# Films that contain barium: minimum direct gap and electron affinity

The table lists the minimum direct gap and electron affinity of 11 films that contain barium, calculated with HSE06@PBE in GPAW. The crystal structures were relaxed beforehand with PBEsol.

<table>
<tr><th>crystal</th><th>crystal structure</th><th>film</th><th>minimum direct gap (eV)</th><th>electron affinity (eV)</th></tr>
<tr><td>BaZrS3(001)</td><td>Pnma</td><td>3.5 Å</td><td>1.90</td><td>3.404</td></tr>
<tr><td>BaP2C(10-10)</td><td>R-3m</td><td>7.5 Å</td><td>1.59</td><td>3.156</td></tr>
<tr><td>BaTlSiH(11-20)</td><td>P3m1</td><td>4.5 Å</td><td>0.87</td><td>3.106</td></tr>
<tr><td>Ba2PbO4(001)</td><td>I4/mmm</td><td>19.9 Å</td><td>2.88</td><td>2.542</td></tr>
<tr><td>Ba2AgSb(110)</td><td>Heusler</td><td>11.6 Å</td><td>0.70</td><td>2.438</td></tr>
<tr><td>BaS(110)</td><td>–</td><td>11 Å, Ba at the surface</td><td>2.59</td><td>1.788</td></tr>
<tr><td>BaSrCl4(101)</td><td>P4/mmm</td><td>4.1 Å</td><td>6.27</td><td>1.752</td></tr>
<tr><td>BaSnS2(010)</td><td>P2_1/c</td><td>6.0 Å</td><td>2.69</td><td>1.629</td></tr>
<tr><td>BaCaS2(11-20)</td><td>R-3m</td><td>4.2 Å</td><td>3.62</td><td>1.497</td></tr>
<tr><td>BaLa2ZrO6(001)</td><td>P2_1/c</td><td>9.0 Å</td><td>4.00</td><td>1.449</td></tr>
<tr><td>Ba2SnO4(001)</td><td>I4/mmm</td><td>19.9 Å</td><td>4.05</td><td>1.035</td></tr>
</table>

The minimum direct gap is largest for BaSrCl4(101) (6.27 eV) and smallest for Ba2AgSb(110) (0.70 eV). In most of the table, where the minimum direct gap is larger, the electron affinity is smaller. BaZrS3(001) and Ba2AgSb(110) run against this tendency. Although the minimum direct gap of BaZrS3(001) is larger, 1.90 eV as against 0.70 eV, its electron affinity (3.404 eV) is larger than that of Ba2AgSb(110) (2.438 eV).